## Calculated volume per atom and density for crystals that contain carbon

For 12 crystals that contain carbon, we calculated the volume per atom and density with r2SCAN+rVV10, using the unnamed code. The results are collected in the table that follows. The mean atomic mass was not computed in the calculations but derived from the formula.

```
crystal            volume per atom (Å³)  mean atomic mass (u)  density (g/cm³)
Li4ZrCO6 (C2)                     10.66                  18.9             2.95
Mo2Si3C5 (Imm2)                   11.42                  33.6             4.89
Si2GeC (Pmm2)                     15.44                  35.2             3.79
SiSnC2 (P-6m2)                    17.07                  42.7             4.15
Si3GeSn2C4 (R3m)                  14.42                  44.2             5.10
TaSi2C3 (P3m1)                    10.94                  45.5             6.91
GeSn2C5 (P3m1)                    12.65                  46.3             6.07
Se2C (Pbcn)                       29.05                  56.7             3.24
TiTaCN (R3m)                      10.34                  63.7            10.23
Nb2GaC (R-3m)                     14.49                  66.9             7.67
Si4Ge5Pb2C (P3m1)                 21.57                  75.2             5.78
TaSbC2 (R3m)                      18.75                  81.7             7.23
```

The density and the mean atomic mass are broadly linked, in that crystals with a higher density mostly show a higher mean atomic mass. Compare Mo2Si3C5 and Se2C: the density is higher for Mo2Si3C5 (4.89 g/cm³, against 3.24 g/cm³), while the mean atomic mass is lower (33.6 u, against 56.7 u). The atoms of Se2C are heavier than those of Mo2Si3C5, yet Se2C is still the less dense crystal. This is because its atoms are more spread out, with a volume per atom of 29.05 Å³ against 11.42 Å³. The highest density belongs to TiTaCN (10.23 g/cm³), while Li4ZrCO6 has the lowest (2.95 g/cm³). The 3 crystals that contain tantalum have a mean density of 8.12 g/cm³, while the rest average 4.85 g/cm³.